### Calculated surface energy, ionisation energy, electron affinity and band gap of films with (010) faces that contain nitrogen

The surface energy, ionisation energy, electron affinity and band gap of 15 films with (010) faces that contain nitrogen follow, all computed in the unnamed code with r2SCAN.

| crystal | crystal structure | film | surface energy (J/m²) | ionisation energy (eV) | electron affinity (eV) | band gap (eV) |
|---|---|---|---|---|---|---|
| In5AsP3N(010) | Imm2 | 8.2 Å | 0.676 | 5.10 | 4.52 | 0.6 |
| Al2In2PN3(010) | Cm | 5.3 Å | 1.228 | 5.40 | 4.32 | 1.1 |
| ScAl3Ga2N6(010) | C2/m | 13.4 Å | 2.978 | 5.08 | 4.25 | 0.8 |
| Ga3AsN2(010) | Cmc2_1 | 8.9 Å | 1.075 | 5.41 | 3.87 | 1.5 |
| AlGa3PN3(010) | Cm | 8.3 Å | 0.897 | 5.25 | 3.62 | 1.6 |
| Sc3GaIn2N6(010) | C2/m | 14.4 Å | 2.150 | 4.17 | 3.21 | 1.0 |
| Si2N2O(010) | Cmc2_1 | 8.3 Å | 2.271 | 6.75 | 3.18 | 3.6 |
| AlBN2(010) | Pmc2_1 | 15.1 Å | 3.042 | 5.39 | 2.85 | 2.5 |
| Lu2YN3(010) | Immm | 9.6 Å | 1.246 | 3.22 | 2.77 | 0.5 |
| YSc2In2N5(010) | Imm2 | 9.2 Å | 1.054 | 4.03 | 2.63 | 1.4 |
| YCN(010) | C2/m | 7.4 Å | 1.305 | 2.93 | 2.45 | 0.5 |
| YSc2N3(010) | C2/m | 9.9 Å | 2.329 | 2.98 | 2.01 | 1.0 |
| SrN6(010) | Fddd | 14.4 Å | 0.399 | 5.82 | 1.97 | 3.8 |
| Ba2ZnAsN(010) | P2_1/m | 8.3 Å | 0.760 | 2.93 | 1.88 | 1.0 |
| Y2Sc3AlN6(010) | C2/m | 9.7 Å | 2.340 | 2.84 | 1.78 | 1.1 |

Across the table, band gaps and ionisation energies mostly rise together. Compare Y2Sc3AlN6(010) with In5AsP3N(010): the band gap of Y2Sc3AlN6(010) is larger at 1.1 eV (against 0.6 eV), but its ionisation energy of 2.84 eV is lower than the 5.10 eV of In5AsP3N(010). At the top in ionisation energy stands Si2N2O(010) with 6.75 eV, at the bottom Y2Sc3AlN6(010) with 2.84 eV.